## Results for crystals that contain sulfur: Young's modulus, bulk modulus and volume per atom

For 14 crystals that contain sulfur, I calculated the Young's modulus, bulk modulus and volume per atom with Stillinger-Weber in LAMMPS, and the results are in the table below. Unlike the other columns, the mean atomic mass is simply worked out from the formula.

| crystal | Young's modulus (GPa) | bulk modulus (GPa) | mean atomic mass (u) | volume per atom (Å³) |
|---|---|---|---|---|
| Hg5TeSeS3 (R3m) | 51 | 57.5 | 130.57 | 27.17 |
| ZnHg3Te2S2 (P3m1) | 50 | 55.5 | 123.31 | 27.75 |
| Cd4Te2SeS (Amm2) | 65 | 48.2 | 101.98 | 29.93 |
| Zn2Cd4Te4SeS (C2) | 61 | 51.1 | 100.15 | 29.35 |
| Zn5Hg2SeS6 (R3m) | 70 | 81.4 | 71.39 | 21.59 |
| ZnCd3SeS3 (R3m) | 96 | 64.8 | 72.22 | 24.26 |
| Zn3Cd2HgS6 (Pm) | 78 | 75.2 | 67.83 | 22.21 |
| Zn2CdS3 (P6_3mc) | 90 | 81.8 | 56.56 | 21.35 |
| Cd3Hg3SeS5 (P3m1) | 78 | 62.8 | 98.19 | 25.44 |
| Zn4TeSe2S (Ama2) | 87 | 75.4 | 72.39 | 23.54 |
| Cd5HgSe4S2 (P3m1) | 80 | 55.7 | 95.22 | 26.78 |
| Zn4Te2SeS (P-42m) | 87 | 82.1 | 78.47 | 24.92 |
| Zn7HgSe7S (Pm) | 76 | 69.0 | 77.69 | 23.03 |
| Zn3Cd2SeS4 (Cm) | 89 | 72.3 | 62.82 | 22.38 |

On the whole, the mean atomic mass rises with the volume per atom in this table. Cd4Te2SeS doesn't follow this. Its volume per atom is larger than that of Hg5TeSeS3 (29.93 Å³ against 27.17 Å³), yet its mean atomic mass, 101.98 u, is lower than the 130.57 u of Hg5TeSeS3.